Below are estimated Vickers hardness and volume per atom of 15 crystals that contain gallium, calculated with PET-OMAD-S+D3(BJ) using UPET.

\begin{tabular}{lrrr}
\hline
crystal & structure & estimated Vickers hardness (GPa) & volume per atom (Å³) \\
\hline
GaInSb2 & P-4m2 & 4 & 30.35 \\
GaAlP2 & R3m & 7 & 19.76 \\
AlGaInAs3 & Cm & 5 & 23.73 \\
Ga4As3P & Amm2 & 6 & 21.36 \\
GaIn2AsN2 & Imm2 & 6 & 17.01 \\
AlGa2Sb3 & C222\_1 & 4 & 27.74 \\
AlGaInP3 & Imm2 & 5 & 21.30 \\
GaInAs2 & Pmm2 & 4 & 24.59 \\
AlGaIn3As5 & Cm & 4 & 25.13 \\
GaIn2Sb2As & Imm2 & 3 & 29.22 \\
AlGa2Sb3 & I-4m2 & 4 & 27.74 \\
Ga4In4As7P & Pm & 5 & 24.20 \\
AlGaInAs3 & Imm2 & 5 & 23.78 \\
Al3GaSb2As2 & Pm & 5 & 24.88 \\
AlGaInP3 & P3m1 & 6 & 21.34 \\
\hline
\end{tabular}

- A larger volume per atom usually goes with a lower estimated Vickers hardness.
- Ga4As3P breaks the pattern relative to AlGaInP3 (Imm2), with a larger volume per atom (21.36 Å³ vs 21.30 Å³) but a higher estimated Vickers hardness (6 GPa vs 5 GPa).
- The volume per atom averages 27.99 Å³ over the 5 crystals that contain antimony and 22.22 Å³ over the rest.
- At 30.35 Å³, the volume per atom of GaInSb2 is the largest here. The volume per atom of GaIn2AsN2, 17.01 Å³, is the smallest.